Below are the density of states near the Fermi level, mean nearest-neighbour distance and formation energy for 16 crystals of space group Pm that contain silicon, calculated with PBE as implemented in VASP.

```
crystal      DOS within 0.2 eV of the Fermi level (states/eV per atom)  mean nearest-neighbour distance (Å)  formation energy (eV/atom)
LaZr3Si4                                                          0.46                                2.644                      -0.769
ZrHf3Si4                                                          0.23                                2.595                      -0.848
Zr3MoSi4                                                          0.58                                2.567                      -0.721
Zr2TiWSi4                                                         0.58                                2.538                      -0.631
TiPd3Si3Ge                                                        0.52                                2.511                      -0.449
HfTi2WSi4                                                         0.54                                2.499                      -0.563
Ti3NbSi4                                                          0.49                                2.494                      -0.731
VPd2PtSi4                                                         0.59                                2.464                      -0.489
PdPt2RuSi4                                                        0.28                                2.433                      -0.660
Ti2PtIrSi4                                                        0.46                                2.410                      -0.526
VCoPt2Si4                                                         0.55                                2.400                      -0.508
Ni3RuSiGe3                                                        0.29                                2.373                      -0.357
CoPdSiGe                                                          0.37                                2.371                      -0.368
Ni3IrSi3Ge                                                        0.28                                2.338                      -0.494
CoNi3Si2Ge2                                                       0.30                                2.309                      -0.398
Co3PdSi4                                                          0.35                                2.295                      -0.522
```

On the whole, a larger mean nearest-neighbour distance goes along with a lower formation energy in this set. This does not hold for TiPd3Si3Ge and Ti2PtIrSi4: the mean nearest-neighbour distance of TiPd3Si3Ge is larger (2.511 Å compared with 2.410 Å), but its formation energy is higher, -0.449 eV/atom against -0.526 eV/atom. Of all the entries, LaZr3Si4 shows the largest mean nearest-neighbour distance (2.644 Å) and Co3PdSi4 the smallest (2.295 Å).